The table below has 6 point defects in crystals that contain germanium in it. The columns are outward shift of the neighbours and maximum shift of a host atom. None of it is measured. It all comes from GFN1-xTB runs in tblite.

```json
[
  {"crystal": "Si8Ge3Sn", "crystal structure": "P3m1", "defect": "Ge vacancy (site 1 of 3), cell of 35 atoms", "mean outward shift of neighbours (Å)": -0.54, "max. shift of a host atom (Å)": 1.00},
  {"crystal": "Ge2Sn", "crystal structure": "P-6m2", "defect": "Ge-on-Sn antisite (next to 3 Ge and 1 Sn), cell of 36 atoms", "mean outward shift of neighbours (Å)": -0.15, "max. shift of a host atom (Å)": 0.16},
  {"crystal": "SiGe", "crystal structure": "Pmma", "defect": "Ge-on-Si antisite, −1.2% biaxial strain in the (100) plane, cell of 32 atoms", "mean outward shift of neighbours (Å)": 0.04, "max. shift of a host atom (Å)": 0.05},
  {"crystal": "Ge7Sn", "crystal structure": "Amm2", "defect": "Sn-on-Ge antisite (site 5 of 5), cell of 32 atoms", "mean outward shift of neighbours (Å)": 0.13, "max. shift of a host atom (Å)": 0.14},
  {"crystal": "Si3Ge4Sn3", "crystal structure": "Cm", "defect": "Sn-on-Ge antisite (next to 2 Ge, 1 Si and 1 Sn), cell of 30 atoms", "mean outward shift of neighbours (Å)": 0.14, "max. shift of a host atom (Å)": 0.22},
  {"crystal": "Si2Ge3Sn", "crystal structure": "Cm", "defect": "Sn-on-Si antisite (next to 2 Ge, 1 Si and 1 Sn), cell of 36 atoms", "mean outward shift of neighbours (Å)": 0.18, "max. shift of a host atom (Å)": 0.21}
]
```

Compare the maximum shift of a host atom with the outward shift of the neighbours. There's no clear pattern in this table. Which crystal has the largest outward shift of the neighbours? That's the Sn-on-Si antisite in Si2Ge3Sn, at 0.18 Å. The smallest belongs to the Ge vacancy in Si8Ge3Sn, at −0.54 Å.